Volume per atom and density in a set of crystals that contain cobalt

This table collects HSE06 results for the volume per atom and density of 7 crystals that contain cobalt. I performed the calculations with the unnamed plane-wave code. Unlike the other columns, the mean atomic mass requires no calculation and is derived from the formula alone.

```
crystal    structure  volume per atom (Å³)  mean atomic mass (u)  density (g/cm³)
CoPt3     Cu3Au type                  14.6                161.04             18.3
CoSnPb          Ima2                  19.0                128.28             11.2
HfCo2Ge2      I4/mmm                  14.1                 88.32             10.4
CrCo2Ge      Heusler                  11.5                 60.62              8.8
LiCoNiGe       F-43m                  10.7                 49.30              7.6
Nb2CoSi2        Immm                  13.8                 60.18              7.2
Al5CoPd3        Imm2                  14.0                 57.01              6.8
```

In general, the mean atomic mass is higher where the volume per atom is larger, although the trend is not strict. An exception is found for Al5CoPd3 and CrCo2Ge: the volume per atom of Al5CoPd3 is larger (14.0 Å³ against 11.5 Å³), yet its mean atomic mass is lower (57.01 u against 60.62 u).